**Formation energy and density of crystals of space group P-6m2**

The data set contains 16 crystals of space group P-6m2. For each, the formation energy and density were calculated with MACE-MPA-0, using MACE.

```
crystal     formation energy (eV/atom)  density (g/cm³)
CaMg9FeCo                       0.1122              2.4
TaCo6W                         -0.1437             12.5
YCo4Ni                         -0.1376              7.7
Co6NiAg                         0.2057              9.1
BaSrHf2S6                      -1.7269              5.0
TiAlW                          -0.0312              9.1
K6CO                            0.3164              1.7
Al6SiGe                         0.1137              3.4
KNbNCl                         -0.5333              4.5
TiTaAlC                        -0.6572              7.9
Cu3Ge                           0.1321              8.2
HfTaWC                         -0.2455             15.3
Mg2Zn2AgAu                     -0.2581              7.6
Al3Ni2Cu3                      -0.2886              6.1
NdMn6SiGe5                     -0.3362              7.5
ScGaN2                         -1.0183              4.8
```

No systematic connection between the density and the formation energy is apparent in these data. The density ranges from 1.7 g/cm³ for K6CO to 15.3 g/cm³ for HfTaWC. The 3 crystals that contain tungsten have a mean density of 12.3 g/cm³, compared with 5.8 g/cm³ for the others.